**The mean nearest-neighbour distance, formation energy and density of crystals of three elements**

For 11 crystals of three elements, the mean nearest-neighbour distance, formation energy and density were calculated with RPBE using SIESTA, and the results are collected in the following table. The column for the mean atomic mass requires no calculation, as its values are determined by the chemical formula alone.

\begin{tabular}{lrrrr}
\hline
crystal & mean nearest-neighbour distance (Å) & formation energy (eV/atom) & density (g/cm³) & mean atomic mass (u) \\
\hline
Mg2SiO4 (spinel) & 1.815 & -2.5579 & 3.3 & 20.10 \\
CaCrO4 (I4\_1/amd) & 1.799 & -2.4777 & 2.9 & 26.01 \\
ZrTiO4 (Pmc2\_1) & 1.919 & -3.0967 & 2.9 & 33.85 \\
ZrTi3Si4 (Pm) & 2.533 & -0.7769 & 4.5 & 43.40 \\
TiCoSi (P-62m) & 2.437 & -0.7533 & 5.6 & 44.96 \\
HfSiO4 (F-43m) & 1.696 & -2.8687 & 3.2 & 45.10 \\
CdGeN2 (P3m1) & 1.980 & 0.3562 & 6.0 & 53.26 \\
NiCu4Ag (Cm) & 2.589 & 0.1046 & 8.8 & 70.12 \\
BaSrGa8 (C2/m) & 2.844 & -0.4567 & 5.5 & 78.27 \\
Ni3Pb2S2 (R-3m) & 2.407 & -0.2408 & 8.0 & 93.51 \\
Ga6InSb7 (R3m) & 2.749 & -0.1887 & 5.0 & 98.96 \\
\hline
\end{tabular}

On the whole, the density follows the formation energy, with crystals of higher formation energy mostly showing a higher density. Comparing Ga6InSb7 with TiCoSi shows a departure from the tendency: Ga6InSb7 has the higher formation energy (-0.1887 eV/atom versus -0.7533 eV/atom) but the lower density (5.0 g/cm³ versus 5.6 g/cm³). For the 4 crystals that contain oxygen, the density averages 3.1 g/cm³. The remaining entries average 6.2 g/cm³.